**Minimum optical phonon frequency and elastic constant C12 for crystals that contain tantalum**

The minimum optical phonon frequency and elastic constant C12 of 11 crystals that contain tantalum were calculated with PET-OMat-S+D3(BJ) in UPET and are listed below. The mean atomic mass follows directly from the formula and was not calculated.

\begin{tabular}{lrrrr}
\hline
crystal & structure & mean atomic mass (u) & min. optical phonon at Γ (cm⁻¹) & C12 (GPa) \\
\hline
TaNb2PO10 & P-4 & 40 & 56.80 & -13.56 \\
TaVMo2O11 & R3m & 40 & 28.40 & 73.09 \\
Li2TaSbO6 & R3 & 41 & 161.54 & 50.46 \\
TaNb2AsO10 & P-4 & 43 & 67.64 & -13.37 \\
TaVO4 & R-3m & 49 & 79.12 & 145.92 \\
TaNb2BiO10 & P-4 & 53 & 47.96 & 25.55 \\
BaTa2Nb2O11 & R-3m & 54 & -48.60 & 85.74 \\
TaGaC2 & P6\_3mc & 69 & 49.65 & 144.33 \\
LuTaO4 & R-3m & 70 & 38.83 & 151.39 \\
TaInC2 & P6\_3mc & 80 & 43.77 & 148.55 \\
TaFeSb & half-Heusler & 120 & 184.10 & 95.58 \\
\hline
\end{tabular}

The mean atomic mass tends to be higher where the elastic constant C12 is higher. An exception: the elastic constant C12 of TaVMo2O11 is higher than that of TaNb2AsO10 (73.09 GPa against -13.37 GPa), but its mean atomic mass is lower (40 u against 43 u). In the table of phonon frequencies, a negative value stands for an imaginary frequency. Such a mode indicates that the structure, as given, is not stable. Some of these crystals exist only on paper, and calculations of this kind do not show which of them can be made.